Ionisation energy and minimum direct gap, films that contain arsenic

The table below holds ionisation energy and minimum direct gap for 6 films that contain arsenic. All values were calculated with r2SCAN+D3(BJ) using the unnamed code. Geometry from a prior relaxation with PBEsol.

```
crystal             crystal structure    film  ionisation energy (eV)  minimum direct gap (eV)
AlIn4As3P2(100)                 I-4m2   6.3 Å                    5.25                      1.1
AlIn2Sb2As(100)                  Imm2   8.8 Å                    4.94                      1.2
AlGaIn2As3P(010)                   Cm  10.3 Å                    5.34                      1.5
AlGa2In3As3P3(010)                 Cm  12.2 Å                    5.27                      1.6
Ga3In2As5(11-20)                  R3m   8.2 Å                    5.19                      1.4
Ga2In3As2P3(11-20)                R3m   4.1 Å                    5.55                      2.2
```

Of all entries, Ga2In3As2P3(11-20) has the highest ionisation energy and AlIn2Sb2As(100) the lowest (5.55 eV and 4.94 eV). Where the minimum direct gap is larger, the ionisation energy is mostly higher too. AlIn2Sb2As(100) and AlIn4As3P2(100) go against the trend. Minimum direct gap: 1.2 eV and 1.1 eV. Ionisation energy: 4.94 eV and 5.25 eV, so the ionisation energy of AlIn2Sb2As(100) is lower.